Minimum direct gap and mean nearest-neighbour distance of crystals of three elements

Calculations with N12, run in VASP, gave the minimum direct gap and mean nearest-neighbour distance of 18 crystals of three elements, which are listed in the table. The mean atomic mass was derived from the formula of each crystal rather than calculated.

```json
[
  {"crystal": "MgSiO3", "structure": "R3c", "minimum direct gap (eV)": 6.102, "mean nearest-neighbour distance (Å)": 1.79, "mean atomic mass (u)": 20},
  {"crystal": "MgHfO3", "structure": "R3c", "minimum direct gap (eV)": 5.555, "mean nearest-neighbour distance (Å)": 2.01, "mean atomic mass (u)": 50},
  {"crystal": "Mg2PN3", "structure": "Cmc2_1", "minimum direct gap (eV)": 4.638, "mean nearest-neighbour distance (Å)": 1.76, "mean atomic mass (u)": 20},
  {"crystal": "Mg2SeS", "structure": "I-42d", "minimum direct gap (eV)": 3.143, "mean nearest-neighbour distance (Å)": 2.46, "mean atomic mass (u)": 40},
  {"crystal": "ZnWO4", "structure": "P2/c", "minimum direct gap (eV)": 3.060, "mean nearest-neighbour distance (Å)": 1.86, "mean atomic mass (u)": 52},
  {"crystal": "Zn2SeS", "structure": "I-42d", "minimum direct gap (eV)": 1.962, "mean nearest-neighbour distance (Å)": 2.36, "mean atomic mass (u)": 60},
  {"crystal": "AlInP2", "structure": "I-42d", "minimum direct gap (eV)": 1.890, "mean nearest-neighbour distance (Å)": 2.39, "mean atomic mass (u)": 51},
  {"crystal": "SrTiO3", "structure": "I4/mcm", "minimum direct gap (eV)": 1.868, "mean nearest-neighbour distance (Å)": 2.08, "mean atomic mass (u)": 37},
  {"crystal": "BaTiO3", "structure": "cubic perovskite", "minimum direct gap (eV)": 1.851, "mean nearest-neighbour distance (Å)": 2.15, "mean atomic mass (u)": 47},
  {"crystal": "BaMg2P2", "structure": "P-3m1", "minimum direct gap (eV)": 1.771, "mean nearest-neighbour distance (Å)": 2.71, "mean atomic mass (u)": 50},
  {"crystal": "KTlO", "structure": "C2/m", "minimum direct gap (eV)": 1.736, "mean nearest-neighbour distance (Å)": 2.45, "mean atomic mass (u)": 86},
  {"crystal": "Al3As2P", "structure": "Imm2", "minimum direct gap (eV)": 1.631, "mean nearest-neighbour distance (Å)": 2.37, "mean atomic mass (u)": 44},
  {"crystal": "Ga6AsN5", "structure": "P31m", "minimum direct gap (eV)": 1.244, "mean nearest-neighbour distance (Å)": 1.98, "mean atomic mass (u)": 47},
  {"crystal": "Cd2SeS", "structure": "I-42d", "minimum direct gap (eV)": 0.934, "mean nearest-neighbour distance (Å)": 2.56, "mean atomic mass (u)": 84},
  {"crystal": "MgHgTe2", "structure": "I-42d", "minimum direct gap (eV)": 0.802, "mean nearest-neighbour distance (Å)": 2.79, "mean atomic mass (u)": 120},
  {"crystal": "BaPdS3", "structure": "P6_3/mmc", "minimum direct gap (eV)": 0.450, "mean nearest-neighbour distance (Å)": 2.55, "mean atomic mass (u)": 68},
  {"crystal": "MgGeSb2", "structure": "I-42d", "minimum direct gap (eV)": 0.258, "mean nearest-neighbour distance (Å)": 2.68, "mean atomic mass (u)": 85},
  {"crystal": "ZnGeAs2", "structure": "I-42d", "minimum direct gap (eV)": 0.215, "mean nearest-neighbour distance (Å)": 2.44, "mean atomic mass (u)": 72}
]
```

A larger minimum direct gap tended to go with a lower mean atomic mass in this set. Against this tendency, ZnWO4 had a larger minimum direct gap than Al3As2P (3.060 eV against 1.631 eV) but a mean atomic mass that was higher (52 u against 44 u). Another exception was found for MgHfO3 and SrTiO3. Although the minimum direct gap of MgHfO3 was larger (5.555 eV, compared with 1.868 eV for SrTiO3), its mean atomic mass of 50 u was higher than the 37 u of SrTiO3. The minimum direct gap ranged from 0.215 eV for ZnGeAs2 to 6.102 eV for MgSiO3, so these two crystals had the smallest and the largest minimum direct gap in the set.